Computed change in volume per atom, distance to the site's neighbours and substitution energy across point defects in crystals that contain phosphorus

Calculations with MACE-MPA-0 in MACE 0.3.16 gave the change in volume per atom, distance to the site's neighbours and substitution energy shown here. The set covers 17 point defects in crystals that contain phosphorus.

| crystal | crystal structure | defect | change in volume (%) | mean distance to neighbours (Å) | substitution energy (eV) |
|---|---|---|---|---|---|
| Al5As2P3 | R3m | Sb-doped, cell of 30 atoms | 1.4 | 2.62 | 0.99 |
| KZnP | P6_3/mmc | Sr-doped, −1% biaxial strain in the (0001) plane, cell of 24 atoms | −2.2 | 3.40 | −0.61 |
| GaBP2 | P-4m2 | Cd-doped, cell of 32 atoms | 1.4 | 2.46 | 1.16 |
| TaNbP2 | Imm2 | Zr-doped, cell of 36 atoms | 1.0 | 2.56 | −0.66 |
| Mg2PCl | R3m | Te-doped, cell of 28 atoms | 2.5 | 2.78 | 0.45 |
| Al2In2PN3 | Cm | O-doped, cell of 32 atoms | 1.0 | 1.86 | −2.45 |
| NbCrP | Pnma | Mn-doped, cell of 24 atoms | −0.1 | 2.65 | −0.44 |
| Sc5PN4 | R-3m | S-doped, cell of 40 atoms | 2.4 | 2.44 | 0.93 |
| Na2CuP | Cmcm | Se-doped, cell of 32 atoms | 0.0 | 2.41 | −0.78 |
| InP | zinc blende | Se-doped, cell of 32 atoms | −0.1 | 2.58 | 2.12 |
| Al5As4P | R3m | S-doped, cell of 40 atoms | −0.4 | 2.50 | −0.33 |
| GaInAsP | P3m1 | Ge-doped, cell of 36 atoms | 0.2 | 2.53 | 0.98 |
| In6As5P | P3m1 | C-doped, cell of 48 atoms | −2.1 | 2.29 | 2.88 |
| Al3In2AsP4 | R3m | Ge-doped, cell of 40 atoms | −1.0 | 2.43 | 0.85 |
| GaB2P3 | I-4m2 | S-doped, cell of 30 atoms | 0.4 | 2.06 | 0.20 |
| Al3GaSbAs2P | Pm | Cd-doped, cell of 32 atoms | 1.4 | 2.67 | 0.84 |
| NaPN2 | I-42d | Sb-doped, cell of 32 atoms | 6.1 | 1.98 | 3.92 |

The substitution energy and the change in volume per atom show no clear relation in this table. Mean change in volume per atom: 3.2 % for the 3 crystals that contain nitrogen, 0.2 % for the others. The change in volume per atom spans from −2.2 % for Sr-doped KZnP to 6.1 % for Sb-doped NaPN2. Each defect is neutral. Its energy counts atoms as exchanged with the pure elements.